**Volume per atom, effective hole mass and transverse speed of sound for a set of crystals of three elements**

For 11 crystals of three elements, the volume per atom, effective hole mass and transverse speed of sound below were computed with SCAN using VASP 6.6.1.

```
crystal                    volume per atom (Å³)  hole mass (mₑ)  transverse speed of sound (km/s)
TiSiO4 (Cmmm)                             9.081            1.74                              5.94
GaB3P4 (P-43m)                           13.563            0.25                              5.89
ZrSnO3 (cubic perovskite)                14.208            0.42                              3.64
Al3SbAs2 (P3m1)                          24.911            0.24                              3.19
PbTiO3 (cubic perovskite)                12.169            0.44                              3.67
BaTiS3 (R3m)                             22.711            0.53                              2.89
Ca4TeS3 (Pm-3m)                          25.426            0.43                              3.59
Al4SbAs3 (P-43m)                         24.355            0.23                              3.27
Ba3SeS2 (P-6m2)                          34.054            1.88                              2.22
NaLi2As (Heusler)                        16.220            0.32                              3.08
Al4As3P (P-43m)                          22.185            0.28                              3.67
```

In most pairs of crystals, the one with the larger volume per atom has the lower transverse speed of sound. The trend fails for Ca4TeS3 against BaTiS3. With the larger volume per atom (25.426 Å³ against 22.711 Å³), Ca4TeS3 has the higher transverse speed of sound (3.59 km/s against 2.89 km/s). The highest transverse speed of sound belongs to TiSiO4 (5.94 km/s), the lowest to Ba3SeS2 (2.22 km/s). Mean transverse speed of sound: 2.90 km/s for the 3 crystals that contain sulfur, 4.04 km/s for the rest.